For 18 crystals of space group F-43m that contain cobalt, the Debye temperature and longitudinal speed of sound were calculated with MACE-MPA-0 in MACE and are given below. The column for mean atomic mass is derived from the formula alone.

| crystal | mean atomic mass (u) | elastic Debye temperature (K) | longitudinal speed of sound (km/s) |
|---|---|---|---|
| TiAlFeCo | 47.4 | 598.51 | 7.284 |
| AlCo4SiO8 | 29.9 | 514.49 | 7.045 |
| Cr2AlCo | 47.5 | 511.66 | 6.173 |
| MnCoRuSi | 60.8 | 510.29 | 6.492 |
| TiGaFeCo | 58.1 | 504.55 | 6.313 |
| FeCoRuSi | 61.0 | 500.95 | 6.704 |
| FeCo4CuS8 | 43.7 | 463.97 | 6.481 |
| TiAlCo4 | 51.8 | 463.44 | 6.394 |
| TiCrCo4 | 55.9 | 458.04 | 6.116 |
| Fe2CoGe | 60.8 | 445.80 | 6.045 |
| AlCoCuRh | 63.1 | 407.24 | 5.655 |
| TiCo4W | 77.9 | 400.44 | 5.466 |
| TiCo4Mo | 63.3 | 388.26 | 5.471 |
| AlCoMo2 | 69.5 | 383.56 | 6.128 |
| TaNbCo4 | 84.9 | 378.74 | 5.574 |
| MnCoIrSi | 83.5 | 360.39 | 5.360 |
| MnCoRhGe | 72.4 | 343.26 | 5.480 |
| MnCoIrGe | 94.7 | 284.49 | 4.883 |

A higher longitudinal speed of sound mostly goes with a higher Debye temperature. FeCoRuSi has a higher longitudinal speed of sound than Cr2AlCo, 6.704 km/s against 6.173 km/s, but a lower Debye temperature, 500.95 K against 511.66 K. This runs against the trend. TiAlFeCo marks the upper end of the longitudinal speed of sound range with 7.284 km/s, and MnCoIrGe the lower end with 4.883 km/s. Cr2AlCo and AlCoMo2 are close in longitudinal speed of sound, at 6.173 km/s and 6.128 km/s, yet their Debye temperature differs markedly, 511.66 K for Cr2AlCo and 383.56 K for AlCoMo2.

Not all of these crystals are necessarily accessible in practice. Some have so far only been computed.